For 10 crystals that contain lanthanum, the minimum direct gaps were computed with the unnamed plane-wave code using HSE03. The values are collected in the table below. The structures used here are those obtained from a preceding relaxation with PBE. The mean atomic mass is not a calculated result. It follows directly from the chemical formula.

```
crystal        structure  minimum direct gap (eV)  mean atomic mass (u)
LiLaTi2O6         P4/mmm                      3.5                    34
LaSc2AlO6             R3                      5.7                    35
NaLaTi2O6         P4/mmm                      3.4                    35
NaSr2LaTi4O12      P-42m                      3.0                    36
LaTi2CuO6         P4/mmm                      3.0                    39
LaTi2AgO6         P4/mmm                      3.4                    44
BaLiLaTeO6         F-43m                      4.7                    51
LaTi2AuO6         P4/mmm                      2.9                    53
LaAgO2          I4_1/amd                      2.5                    70
La4S3N2             Pnnm                      2.3                    76
```

Where the mean atomic mass is higher, the minimum direct gap is usually smaller. Counter to this trend, the mean atomic mass of BaLiLaTeO6 (51 u) is higher than that of NaSr2LaTi4O12 (36 u), and yet the minimum direct gap of BaLiLaTeO6 (4.7 eV) is larger than that of NaSr2LaTi4O12 (3.0 eV). Along LaTi2CuO6 3.0 eV, LaTi2AgO6 3.4 eV, LaTi2AuO6 2.9 eV, where only one element changes as one goes down its group, the minimum direct gap follows no single direction.